# A table of ionisation energy, band gap and electron affinity for sheets that contain phosphorus

The ionisation energy, band gap and electron affinity of 7 sheets that contain phosphorus fill the table below. None of these numbers is measured. GPAW 26.7.0 computes them all with HSE06@PBE. A prior relaxation with PBEsol fixes the crystal structures used here.

| crystal | ionisation energy (eV) | band gap (eV) | electron affinity (eV) |
|---|---|---|---|
| PbPS3 | 6.46 | 2.87 | 3.6 |
| HgPSe2S | 6.30 | 2.32 | 4.0 |
| SiP | 6.15 | 2.59 | 3.6 |
| PbPSe3 | 5.90 | 2.15 | 3.8 |
| PbP | 5.57 | 1.04 | 4.5 |
| BP | 5.34 | 1.36 | 4.0 |
| PbPTe3 | 5.24 | 1.46 | 3.8 |

Sort the crystals by band gap, and their electron affinities mostly run the other way. The trend does not hold for HgPSe2S and PbPTe3. The band gap of HgPSe2S (2.32 eV) exceeds that of PbPTe3 (1.46 eV), while the electron affinity of HgPSe2S (4.0 eV) is larger than the 3.8 eV of PbPTe3. The band gap ranges from 1.04 eV for PbP up to 2.87 eV for PbPS3.